Computed minimum direct gaps for crystals of space group R3m

The following table contains the minimum direct gaps of 11 crystals of space group R3m. These values were obtained by calculation with PBE, run in GPAW. Before these calculations, the structures had been relaxed using PBEsol. The mean atomic mass given in the table was not a result of the calculations but followed from the chemical formula.

```
crystal     minimum direct gap (eV)  mean atomic mass (u)
Ca2ZrTiO6                      2.92                    32
ZrTiPb2O6                      2.75                    65
Zr2SnPbO6                      2.65                    60
AlInP2                         1.63                    51
Bi3AsS3                        1.47                   114
HfSiC2                         1.26                    58
BaSnPCl                        1.15                    81
Ag2IBr                         1.02                   106
Zn2PI                          0.89                    72
Ag4Bi4Se7S                     0.80                   116
YAgSeO                         0.41                    73
```

The largest minimum direct gap in the table was that of Ca2ZrTiO6 (2.92 eV), and the smallest was that of YAgSeO (0.41 eV). The mean atomic mass and the minimum direct gap generally moved in opposite directions: a higher mean atomic mass mostly went with a smaller minimum direct gap. This tendency did not hold for Bi3AsS3 and Zn2PI. Although Bi3AsS3 had the higher mean atomic mass (114 u against 72 u), its minimum direct gap of 1.47 eV was larger than the 0.89 eV of Zn2PI.